The following 9 crystals of space group I4mm that contain bromine are listed with their density, lattice parameter a and formation energy, as calculated in UPET 0.3.1 with PET-MAD-S 1.6. Mean atomic mass: from the formula, not from the calculations.

\begin{tabular}{lrrrr}
\hline
crystal & density (g/cm³) & a (Å) & mean atomic mass (u) & formation energy (eV/atom) \\
\hline
Cs2SnPbBrCl5 & 3.88 & 7.94 & 84.9 & -1.6869 \\
Rb2InAgBrCl5 & 3.72 & 7.37 & 65.1 & -1.6081 \\
Rb2InAgBr5Cl & 4.28 & 7.76 & 82.9 & -1.4703 \\
Na4MgTe2BrCl & 3.41 & 5.86 & 54.1 & -1.3796 \\
Cs2SnI4BrCl & 4.47 & 8.16 & 111.9 & -1.3790 \\
Rb2SnI4BrCl & 4.25 & 8.21 & 101.4 & -1.3219 \\
Cs2SnI5Br & 4.64 & 8.25 & 122.1 & -1.2928 \\
K2SnI4BrCl & 3.95 & 8.19 & 91.1 & -1.2803 \\
Cs2AgBiI5Br & 5.02 & 8.53 & 129.7 & -1.2027 \\
\hline
\end{tabular}

The lattice parameter a of Cs2AgBiI5Br, 8.53 Å, is the largest in the table. That of Na4MgTe2BrCl, 5.86 Å, is the smallest. As a tendency, mean atomic mass is higher in crystals whose lattice parameter a is larger. The tendency does not hold for Rb2SnI4BrCl and Cs2SnI4BrCl. Although the lattice parameter a of Rb2SnI4BrCl (8.21 Å) is larger than that of Cs2SnI4BrCl (8.16 Å), its mean atomic mass (101.4 u) is lower than that of Cs2SnI4BrCl (111.9 u).